### Computed maximum gap near the Fermi level and maximum shift of a host atom for point defects in crystals that contain aluminium

Using r2SCAN in the unnamed code, maximum gap near the Fermi level and maximum shift of a host atom were calculated for 11 point defects in crystals that contain aluminium, and the table gives the results.

| crystal | crystal structure | defect | max. gap near the Fermi level (eV) | max. shift of a host atom (Å) |
|---|---|---|---|---|
| AlGa5As3P3 | Pm | As interstitial, cell of 25 atoms | 0.6 | 1.09 |
| Al4GaSb5 | Imm2 | Sb vacancy (next to 3 Al and 1 Ga), cell of 49 atoms | 0.2 | 0.59 |
| InAlN2 | R3m | Al interstitial, cell of 29 atoms | 1.1 | 0.47 |
| MnAl2O4 | spinel | Al vacancy, cell of 27 atoms | 2.4 | 0.36 |
| Al3In4Sb7 | Cm | Al vacancy (site 1 of 3), cell of 41 atoms | 0.7 | 0.30 |
| AlGaSbP | Cm | P-on-Sb antisite, −1.5% biaxial strain in the (10-10) plane, cell of 36 atoms | 0.7 | 0.22 |
| TaAlO4 | Pbcn | H interstitial, cell of 49 atoms | 3.9 | 0.20 |
| ScAlN2 | Cm | Sc vacancy (site 2 of 3), cell of 35 atoms | 1.2 | 0.19 |
| AlIn3N4 | P3m1 | N vacancy (site 1 of 4), cell of 31 atoms | 1.1 | 0.18 |
| Al2GaN3 | Cmc2_1 | Ga-on-Al antisite (site 2 of 2), cell of 48 atoms | 3.8 | 0.05 |
| YAlO3 | Imma | O vacancy (5-fold site), cell of 39 atoms | 2.8 | 0.05 |

A tendency is clear: where the maximum shift of a host atom is larger, the maximum gap near the Fermi level is mostly smaller. Compare the Al vacancy in MnAl2O4 with the N vacancy in AlIn3N4: the Al vacancy in MnAl2O4 has the larger maximum shift of a host atom, 0.36 Å against 0.18 Å, and still its maximum gap near the Fermi level (2.4 eV) is larger than that of the N vacancy in AlIn3N4 (1.1 eV).